### Comparing volume per atom, density, formation energy and density of states near the Fermi level across crystals of three elements

The table lists 13 crystals of three elements together with their volume per atom, density, formation energy and density of states near the Fermi level. All values were calculated with BEEF-vdW in VASP.

```
crystal   structure  volume per atom (Å³)  density (g/cm³)  formation energy (eV/atom)  DOS within 0.2 eV of the Fermi level (states/eV per atom)
Ti3Te5Se         R3                27.953             5.68                      -0.744                                                      0.476
TiTaSi4        F222                14.319             6.59                      -0.494                                                      0.267
Fe2CoSi       F-43m                11.047             7.47                      -0.360                                                      0.409
HfV3N4       I4/mmm                 9.649             8.33                      -1.048                                                      0.907
NiPdGe       P4/nmm                14.133             9.31                      -0.429                                                      0.189
HfNb3N4      I4/mmm                11.067             9.63                      -1.105                                                      0.493
PdPtSi2      Pmc2_1                15.354             9.67                      -0.516                                                      0.291
TaAlCu         Imma                14.699            10.22                      -0.256                                                      0.550
TaVGe        P4/nmm                15.431            10.92                      -0.335                                                      0.618
AgPtMo6        Pm-3                16.000            11.40                       0.172                                                      0.960
TaInRu2     Heusler                16.308            12.67                      -0.316                                                      0.159
NiPtMo2        Pmm2                14.541            12.72                      -0.136                                                      0.854
PtWMo2         Amm2                15.786            15.01                      -0.038                                                      0.862
```

On the whole, a higher formation energy goes with a higher density in this table. A few crystals may not follow this. Not every pair fits. Compare TiTaSi4 (formation energy -0.494 eV/atom, density 6.59 g/cm³) with HfNb3N4 (formation energy -1.105 eV/atom, density 9.63 g/cm³). The formation energy is higher for TiTaSi4, and yet the density is lower.